**Crystals of four elements compared by minimum direct gaps**

The values in the following table, the minimum direct gaps of 8 crystals of four elements, were obtained from mBJ calculations in VASP. Before these calculations, the structures were relaxed with PBEsol, which is not the method used for the values themselves. The column with the mean atomic mass comes from the formula of each crystal, not from the calculations.

```
crystal,structure,mean atomic mass (u),minimum direct gap (eV)
Mg4SiSnO8,F-43m,26.57,5.114
Na4Mg2SeS3,Fmm2,31.57,4.651
CsSeCN,Pnma,59.47,4.631
Ga3In3WO12,R3,48.92,4.184
Sr2HfTiO6,Fm-3m,49.76,3.684
Sr2ZrPbO6,P4/mmm,56.97,2.417
CdPb3Se3S,R3m,125.37,1.107
ZnCu2SiTe4,I-4,91.37,1.099
```

- The mean atomic mass and the minimum direct gap largely run against each other: a higher mean atomic mass usually comes with a smaller minimum direct gap.
- Not every pair fits, however. Compared with Sr2HfTiO6, CsSeCN has the higher mean atomic mass, 59.47 u against 49.76 u, and still its minimum direct gap of 4.631 eV is larger than the 3.684 eV of Sr2HfTiO6.
- Among these crystals, ZnCu2SiTe4 has the smallest minimum direct gap, 1.099 eV, and Mg4SiSnO8 the largest, 5.114 eV.